This table holds density of states near the Fermi level and Fermi velocity for 10 crystals of space group F-43m. The values come from PBEsol calculations run in FLEUR. The crystal structures had been relaxed with r2SCAN before these calculations. The column for mean atomic mass is taken from the formula, not from the calculations.

| crystal | mean atomic mass (u) | DOS within 0.2 eV of the Fermi level (states/eV per atom) | mean Fermi velocity (×10⁵ m/s) |
|---|---|---|---|
| Ag2AuSn | 132.9 | 0.2 | 9.92 |
| AlCu2Ag | 65.5 | 0.3 | 12.30 |
| TiTaIrMo | 129.2 | 0.3 | 4.75 |
| Fe2CoSi | 49.7 | 0.4 | 4.04 |
| Mg2ZnTl | 79.6 | 0.4 | 12.22 |
| Fe2CoGe | 60.8 | 0.5 | 3.57 |
| InNi2Cu | 73.9 | 0.6 | 5.60 |
| Fe2CoSn | 72.3 | 0.7 | 3.22 |
| TiIrWMo | 130.0 | 0.8 | 3.58 |
| Fe2CoPb | 94.5 | 0.9 | 2.99 |

The highest Fermi velocity in the table belongs to AlCu2Ag, at 12.30 ×10⁵ m/s. At the other end is Fe2CoPb, with 2.99 ×10⁵ m/s. In most pairs, the crystal with the higher Fermi velocity has the lower density of states near the Fermi level. An exception appears with Mg2ZnTl (Fermi velocity 12.22 ×10⁵ m/s, density of states near the Fermi level 0.4 states/eV per atom) and TiTaIrMo (Fermi velocity 4.75 ×10⁵ m/s, density of states near the Fermi level 0.3 states/eV per atom): the crystal with the higher Fermi velocity, Mg2ZnTl, has the higher density of states near the Fermi level.